# Table of volume per atom, density of states near the Fermi level and band gap for crystals that contain magnesium

This report covers 9 crystals that contain magnesium. Their volume per atom, density of states near the Fermi level and band gap were obtained from r2SCAN calculations carried out with VASP. The mean atomic mass is not a calculated property here. It is taken straight from the composition given by the formula.

| crystal | structure | volume per atom (Å³) | DOS within 0.2 eV of the Fermi level (states/eV per atom) | band gap (eV) | mean atomic mass (u) |
|---|---|---|---|---|---|
| MgZnAg6 | P4/mmm | 16.9 | 0.3 | 0.0 | 92.1 |
| Mg5Au | R32 | 19.8 | 0.3 | 0.0 | 53.1 |
| MgHg2O3 | P-3m1 | 12.7 | 0.2 | 0.0 | 78.9 |
| Mg3Ag2P2S | P4/mmm | 17.9 | 0.3 | 0.0 | 47.8 |
| MgAg3 | Cu3Au type | 17.5 | 0.3 | 0.0 | 87.0 |
| Mg3Cu3P4 | P-43m | 17.7 | 0.5 | 0.0 | 38.7 |
| Li3MgIn4 | P-4m2 | 21.1 | 0.3 | 0.0 | 63.1 |
| Li3MgTl4 | P-4m2 | 23.0 | 0.4 | 0.0 | 107.8 |
| Mg2ZnGeO4 | P4/mmm | 10.5 | 0.1 | 0.0 | 31.3 |

In the volume per atom column the two ends are Li3MgTl4 and Mg2ZnGeO4: Li3MgTl4 has the largest volume per atom with 23.0 Å³, and Mg2ZnGeO4 the smallest volume per atom with 10.5 Å³. There is a tendency in the table: a higher density of states near the Fermi level mostly comes with a larger volume per atom. The tendency does not hold for Mg3Cu3P4 and Li3MgIn4. The density of states near the Fermi level of Mg3Cu3P4 is higher, 0.5 states/eV per atom compared with 0.3 states/eV per atom, but its volume per atom, 17.7 Å³, is smaller than that of Li3MgIn4, 21.1 Å³.